## Calculated band gaps for crystals of space group P-43m

Below you'll find 8 crystals of space group P-43m with their band gaps. These are calculated values. The method was RPBE, run in Elk. The structures were not relaxed with the method used here. That step was done with PBEsol. The mean atomic mass is simply taken from the composition.

```
crystal  mean atomic mass (u)  band gap (eV)
AlB3N4                     14          3.655
InB3N4                     25          3.477
Al4P3N                     27          0.601
Al3InP4                    40          1.833
VCu3S4                     46          1.090
Ga3InP4                    56          1.364
VCu3Se4                    70          0.881
VCu3Te4                    94          0.597
```

Crystals with a higher mean atomic mass mostly have a smaller band gap. It is a tendency, not a strict rule. Against this, Ga3InP4 has a higher mean atomic mass than Al4P3N (56 u against 27 u). Its band gap, 1.364 eV, is larger than that of Al4P3N, 0.601 eV. AlB3N4 comes out with the largest band gap, 3.655 eV. At the other end is VCu3Te4, with 0.597 eV.